# Point defects in crystals that contain nitrogen: maximum atomic spin moment and gap between filled and empty levels

Listed here are 9 point defects in crystals that contain nitrogen together with their maximum atomic spin moment and gap between filled and empty levels, each calculated with r2SCAN+D3(BJ) in VASP. The structures used here are those obtained from a relaxation with PBE.

| crystal | crystal structure | defect | max. spin moment of an atom (μB) | gap between filled and empty levels (eV) |
|---|---|---|---|---|
| Si3Ge3N8 | C2 | B-doped, cell of 28 atoms | 0.1 | 0.00 |
| Al5GaN6 | Cm | Al interstitial, cell of 37 atoms | 0.2 | 0.88 |
| SiGe4SnN8 | P1 | N vacancy (site 2 of 8), cell of 27 atoms | 0.2 | 0.05 |
| InAlN2 | P3m1 | Al vacancy, cell of 35 atoms | 0.5 | 0.11 |
| Al2GaN3 | P3m1 | Al vacancy (site 2 of 4), cell of 47 atoms | 0.5 | 0.42 |
| MgZnSi2N4 | Pc | Si vacancy (site 2 of 2), cell of 31 atoms | 0.6 | 0.37 |
| SiGe5N8 | Pm | Ge vacancy (site 4 of 5), cell of 41 atoms | 0.7 | 0.51 |
| Si3N4 | P6_3/m | Si vacancy, cell of 27 atoms | 0.7 | 0.00 |
| Si5GeN8 | Pm | Si vacancy (site 2 of 5), cell of 27 atoms | 0.7 | 0.00 |

The 6 crystals that contain silicon have a mean gap between filled and empty levels of 0.15 eV, the remaining ones a mean of 0.47 eV. The maximum atomic spin moment and the gap between filled and empty levels do not appear to be related in any clear way here.